For 10 crystals of two elements, volume per atom and density were computed at the PBEsol level using SIESTA and are summarized in the table.

| crystal | volume per atom (Å³) | density (g/cm³) |
|---|---|---|
| ZnS (P3m1) | 19.12 | 4.2 |
| AlGa (C2/m) | 16.75 | 4.8 |
| CoSi (NiAs type) | 12.16 | 5.9 |
| BiAs7 (R3m) | 23.99 | 6.3 |
| MnFe (P4/mmm) | 10.11 | 9.1 |
| TaGa3 (I4/mmm) | 15.55 | 10.4 |
| Ni3Au (Pmmm) | 12.19 | 12.7 |
| Hf2Cu (I4/mmm) | 18.00 | 12.9 |
| AgRe2 (Fmmm) | 15.56 | 17.1 |
| CoW7 (Im-3m) | 15.26 | 18.3 |

The density ranges from 4.2 g/cm³ for ZnS to 18.3 g/cm³ for CoW7. Density and volume per atom show no systematic correlation here.

Mean atomic mass (u) divided by volume per atom (Å³) gives the density, which is converted to g/cm³ by the factor 1.6605. Ni3Au and Hf2Cu have nearly equal density (12.7 g/cm³ and 12.9 g/cm³) but clearly different volume per atom (12.19 Å³ and 18.00 Å³).